Below are 9 crystals that contain silicon with their Debye temperature and Young's modulus, as calculated using UPET with PET-OMat-S. No calculation is behind the mean atomic mass. It is fixed by the formula.

| crystal | structure | elastic Debye temperature (K) | mean atomic mass (u) | Young's modulus (GPa) |
|---|---|---|---|---|
| ZrSiS | P4/nmm | 553.07 | 50 | 223 |
| HfVCo4Si4 | Cmmm | 478.78 | 58 | 220 |
| Co4Si3Ge | Pm | 513.33 | 49 | 220 |
| CoPt3Si4 | Pm | 359.75 | 95 | 199 |
| Ni7RuSi4 | P-3m1 | 432.93 | 52 | 175 |
| Si2PbN4 | P2_1/m | 454.90 | 46 | 158 |
| ZnSiAsP | Cc | 418.88 | 50 | 120 |
| Co2NiRuSi8 | Cm | 390.75 | 42 | 109 |
| Fe6SiGeSn | P-6 | 309.63 | 62 | 101 |

Where Debye temperature is higher, Young's modulus is usually higher too. One exception: Si2PbN4 has the higher Debye temperature (454.90 K against 359.75 K for CoPt3Si4), yet its Young's modulus (158 GPa) is lower than that of CoPt3Si4 (199 GPa). Debye temperature ranges from 309.63 K for Fe6SiGeSn up to 553.07 K for ZrSiS.